This table summarises the defect formation energy and density of states near the Fermi level of 8 point defects in crystals that contain indium. Each value comes from a PBEsol calculation run in VASP 6.6.1.

```
crystal         crystal structure                                                     defect  defect formation energy (eV)  DOS within 0.4 eV of the Fermi level (states/eV per atom)
In2SbP                       P3m1  P-on-In antisite (next to 1 P and 3 Sb), cell of 36 atoms                          1.44                                                       0.15
InAgTeS                       R3m                        Ag-on-Te antisite, cell of 28 atoms                          0.89                                                       0.33
GaInSb2                        Cm       Sb vacancy (next to 4 In and 2 Sb), cell of 31 atoms                          0.69                                                       0.43
InBAsP                       P3m1                               In vacancy, cell of 35 atoms                          0.44                                                       0.15
InAu3                        Pmmn                 Au vacancy (site 1 of 2), cell of 31 atoms                          0.40                                                       0.31
InAu2Sn2Sb                  P-4m2                               Sb vacancy, cell of 23 atoms                          0.33                                                       0.43
Ba4Mg2In2Si3Ge               Fmm2                          Mg interstitial, cell of 25 atoms                          0.19                                                       0.37
NbIn3N4                     Pm-3m                 N vacancy (next to 6 In), cell of 31 atoms                         -0.34                                                       0.18
```

There is no obvious connection between the density of states near the Fermi level and the defect formation energy of these crystals. For the 3 entries that contain antimony, the mean defect formation energy comes to 0.82 eV. For all other entries it is 0.32 eV. The defects are neutral, and their energies are for atoms exchanged with the pure elements.